**Lattice parameter c, volume per atom, bulk modulus and shear modulus of crystals of the NiAs type that contain arsenic from calculation**

For 8 crystals of the NiAs type that contain arsenic, the table reports lattice parameter c, volume per atom, bulk modulus and shear modulus. All entries come from PBEsol calculations run in VASP.

| crystal | c (Å) | volume per atom (Å³) | bulk modulus (GPa) | shear modulus (GPa) |
|---|---|---|---|---|
| CoAs | 4.951 | 13.2 | 185.46 | 84 |
| NiAs | 4.952 | 13.9 | 154.59 | 54 |
| TiAs | 6.083 | 17.1 | 127.05 | 69 |
| VAs | 6.536 | 14.7 | 158.09 | 90 |
| MoAs | 6.712 | 15.8 | 201.11 | 118 |
| InAs | 6.782 | 22.9 | 69.62 | 24 |
| TaAs | 7.030 | 17.0 | 187.59 | 111 |
| LaAs | 7.506 | 29.5 | 66.33 | 34 |

Sorting by lattice parameter c shows a tendency: the larger the lattice parameter c, the larger the volume per atom, with some departures. Consider MoAs and TiAs. Although the lattice parameter c of MoAs is larger (6.712 Å against 6.083 Å), its volume per atom is smaller: 15.8 Å³ against 17.1 Å³. Similar lattice parameter c need not mean similar volume per atom: MoAs (6.712 Å, 15.8 Å³) and InAs (6.782 Å, 22.9 Å³) show this.